Defect formation energy, gap between filled and empty levels, maximum shift of a host atom and outward shift of the neighbours of point defects in crystals that contain zinc

The defect formation energy, gap between filled and empty levels, maximum shift of a host atom and outward shift of the neighbours shown here were obtained from PBE calculations in VASP for 9 point defects in crystals that contain zinc.

```
crystal    crystal structure                                                                defect  defect formation energy (eV)  gap between filled and empty levels (eV)  max. shift of a host atom (Å)  mean outward shift of neighbours (Å)
ZnS                      R3m                             S vacancy (site 1 of 3), cell of 23 atoms                           3.6                                     1.677                          0.703                                 -0.14
Mg2ZnCdO4                 Cm                             O vacancy (site 8 of 8), cell of 31 atoms                           4.5                                     1.204                          0.340                                  0.00
MgZnGeO4          I2_12_12_1                                   Ge-on-Zn antisite, cell of 28 atoms                           1.8                                     1.417                          0.337                                  0.15
Mg3ZnO4                 Cmmm                   O vacancy (next to 4 Mg and 2 Zn), cell of 31 atoms                           5.4                                     2.261                          0.307                                 -0.05
Zn3TeSeS                P3m1                           Zn vacancy (next to 4 Te), cell of 35 atoms                           1.4                                     0.000                          0.289                                 -0.26
MgZnSe2                 P3m1                                   Se-on-Zn antisite, cell of 36 atoms                           2.9                                     1.010                          0.250                                  0.21
KZnP                P6_3/mmc  Zn vacancy, −1% biaxial strain in the (0001) plane, cell of 23 atoms                           2.1                                     0.000                          0.110                                  0.02
Mg6ZnCdO8             P4/mmm                     Zn-on-Mg antisite (site 2 of 3), cell of 32 atoms                           2.8                                     1.154                          0.039                                  0.03
ZnGeN2                  R-3m                                   Ge-on-Zn antisite, cell of 28 atoms                           1.2                                     0.405                          0.034                                  0.01
```

The S vacancy in ZnS had the largest maximum shift of a host atom of all the crystals, 0.703 Å, whereas the maximum shift of a host atom of the Ge-on-Zn antisite in ZnGeN2 was the smallest, 0.034 Å. I found that a larger maximum shift of a host atom usually went together with a larger gap between filled and empty levels. This did not hold for the Zn vacancy in Zn3TeSeS and the Zn-on-Mg antisite in Mg6ZnCdO8. The maximum shift of a host atom of the Zn vacancy in Zn3TeSeS was larger, 0.289 Å against 0.039 Å, yet its gap between filled and empty levels was smaller, 0.000 eV against 1.154 eV. A second departure from the tendency appeared for the O vacancy in Mg2ZnCdO4 against the O vacancy in Mg3ZnO4. The larger maximum shift of a host atom belonged to the O vacancy in Mg2ZnCdO4 (0.340 Å, compared with 0.307 Å for the O vacancy in Mg3ZnO4), but the gap between filled and empty levels we calculated for the O vacancy in Mg2ZnCdO4 (1.204 eV) is smaller than that for the O vacancy in Mg3ZnO4 (2.261 eV). All defects were treated as neutral. Their energies referred to atoms exchanged with the pure elements.